**Computed values: mean nearest-neighbour distance, density of states near the Fermi level and density of crystals that contain ruthenium**

Calculations with r2SCAN in VASP gave the mean nearest-neighbour distance, density of states near the Fermi level and density of 11 crystals that contain ruthenium. These values are collected in the table. Mean atomic mass depends only on the formula. It is not a result of the calculations.

| crystal | structure | mean nearest-neighbour distance (Å) | mean atomic mass (u) | DOS within 0.2 eV of the Fermi level (states/eV per atom) | density (g/cm³) |
|---|---|---|---|---|---|
| KAlRu2O6 | Imm2 | 1.91 | 36.4 | 0.576 | 5.602 |
| Ru2B3 | P6_3/mmc | 2.05 | 46.9 | 0.193 | 8.313 |
| NiPd2RuSi4 | Pm | 2.37 | 60.6 | 0.215 | 7.360 |
| CoRuSiGe | P4mm | 2.37 | 65.2 | 0.567 | 8.443 |
| MnAlRu2 | Heusler | 2.58 | 71.0 | 0.391 | 8.950 |
| NiRuMo | C2/m | 2.57 | 85.2 | 1.002 | 10.640 |
| RuW3N4 | P3m1 | 2.00 | 88.6 | 0.591 | 12.631 |
| ZrPtRuSi2 | I-4m2 | 2.48 | 88.7 | 0.350 | 9.458 |
| RhRu | P-3m1 | 2.64 | 102.0 | 1.158 | 12.381 |
| ZrRuSb | P31m | 2.71 | 104.7 | 0.435 | 9.069 |
| Ti2TaRu4W | P4/mmm | 2.69 | 108.1 | 1.153 | 12.022 |

- Where the density of states near the Fermi level is higher, the density is mostly higher too.
- Check KAlRu2O6 and ZrPtRuSi2 for yourself. KAlRu2O6 has the higher density of states near the Fermi level (0.576 states/eV per atom, against 0.350 states/eV per atom for ZrPtRuSi2), yet its density (5.602 g/cm³) is lower than that of ZrPtRuSi2 (9.458 g/cm³).
- The mean density of states near the Fermi level is 0.377 states/eV per atom for the 3 crystals that contain silicon. It is 0.687 states/eV per atom for the remaining ones.